**Crystals of space group P3m1 compared by elastic constant C11, bulk modulus, transverse speed of sound and volume per atom**

SevenNet calculations with SevenNet-0 gave the elastic constant C11, bulk modulus, transverse speed of sound and volume per atom of the 12 crystals of space group P3m1 in the table.

```
crystal,C11 (GPa),bulk modulus (GPa),transverse speed of sound (km/s),volume per atom (Å³)
VSiC2,273,199,3.7,10.686
ScAlInN3,280,177,3.5,11.082
Fe2Co5Ni3,273,173,2.7,10.503
MgZn2CdO4,157,114,2.5,13.442
HfTa2CN2,404,301,2.4,11.306
CoNiCu,269,170,2.4,11.281
NaCoCuS2,85,43,2.2,16.757
Mg7HgTe2S6,68,45,2.2,26.171
Zn3HgSe2S2,83,56,1.9,23.602
AlCoAg,186,131,1.8,14.125
Cd6SeS5,64,49,1.6,26.851
Cd2SbBr,44,29,1.1,36.190
```

On the whole, the bulk modulus is higher for crystals whose elastic constant C11 is higher. An exception: NaCoCuS2 has a higher elastic constant C11 than Cd6SeS5 (85 GPa against 64 GPa), yet its bulk modulus is lower (43 GPa against 49 GPa).